## Band gaps of crystals of space group R-3m that contain indium

Below are 7 crystals of space group R-3m that contain indium with their band gaps. The values come from PBEsol calculations run in Elk. The crystal structures were relaxed beforehand with r2SCAN. The mean atomic mass is taken from the formula of each crystal. It is not a result of the calculations.

```
crystal,mean atomic mass (u),band gap (eV)
LiInO2,38.4,2.333
LiInS2,46.5,1.609
LiInSe2,69.9,0.793
InAgO2,63.7,0.237
In,114.8,0.000
GaInSb2,107.0,0.000
LiIn,60.9,0.000
```

There is a broad trend in the table. A higher mean atomic mass tends to go with a smaller band gap, though not in every case. LiInSe2 and LiIn go against this. Although LiInSe2 has the higher mean atomic mass of the two (69.9 u and 60.9 u), its band gap of 0.793 eV is larger than the 0.000 eV of LiIn. The 4 crystals that contain lithium have a mean band gap of 1.184 eV. For the others, the mean is 0.079 eV.